To get a feel for how such data can be read, we start from a table of 19 crystals that contain scandium. Their mean nearest-neighbour distance and band gap were calculated with HISS in the unnamed code. One column needs no calculation at all: the mean atomic mass comes straight from the formula of each crystal.

| crystal | mean nearest-neighbour distance (Å) | mean atomic mass (u) | band gap (eV) |
|---|---|---|---|
| Sc3Sb2S (P-3m1) | 2.792 | 68.41 | 0.0 |
| ScCuTe2 (I-42d) | 2.677 | 90.93 | 2.2 |
| ScCo (CsCl type) | 2.676 | 51.94 | 0.0 |
| Sc2FeGe2Sn4 (I4/mmm) | 2.640 | 85.10 | 0.0 |
| Sc2Ga4FeGe2 (I4/mmm) | 2.552 | 63.32 | 0.0 |
| Sc2Al4FeGe2 (I4/mmm) | 2.548 | 44.33 | 0.0 |
| Mg2Sc6N (Fm-3m) | 2.433 | 36.93 | 0.0 |
| Y2Sc2InN5 (C2/m) | 2.263 | 45.26 | 2.3 |
| Sc3N2 (R-3m) | 2.203 | 32.58 | 0.0 |
| Sc2Ga2InN5 (C2/m) | 2.135 | 41.42 | 3.8 |
| ScIn3N4 (P-43m) | 2.114 | 55.68 | 2.8 |
| YScO3 (Pnma) | 2.109 | 36.37 | 7.3 |
| Sc2Al2InN5 (C2/m) | 2.083 | 32.87 | 3.7 |
| ScGaO3 (R-3c) | 1.961 | 32.54 | 6.7 |
| Sc2TaN3O (Immm) | 1.931 | 46.98 | 1.5 |
| ScNbO4 (P2/c) | 1.930 | 33.64 | 6.1 |
| ScAlN2 (Cmmm) | 1.929 | 24.99 | 4.4 |
| ScAl3N4 (Amm2) | 1.887 | 22.74 | 5.1 |
| LuScV2O8 (I-4m2) | 1.768 | 37.48 | 5.2 |

If we separate the crystals that contain oxygen from the others, we find a mean band gap of 5.4 eV for these 5 and 1.7 eV for the remaining ones. As a rule of thumb for this table, a larger band gap mostly comes with a smaller mean nearest-neighbour distance, even if not every pair of crystals follows it.

An exception can be found in ScCuTe2 and Mg2Sc6N. With 2.2 eV, ScCuTe2 has a larger band gap than Mg2Sc6N with 0.0 eV, yet its mean nearest-neighbour distance (2.677 Å) is larger than the mean nearest-neighbour distance of Mg2Sc6N (2.433 Å). We see the same kind of exception when we compare Sc2Ga2InN5 with Sc2TaN3O. The band gap of Sc2Ga2InN5 is larger, 3.8 eV rather than 1.5 eV, but its mean nearest-neighbour distance is larger, with 2.135 Å for Sc2Ga2InN5 and 1.931 Å for Sc2TaN3O.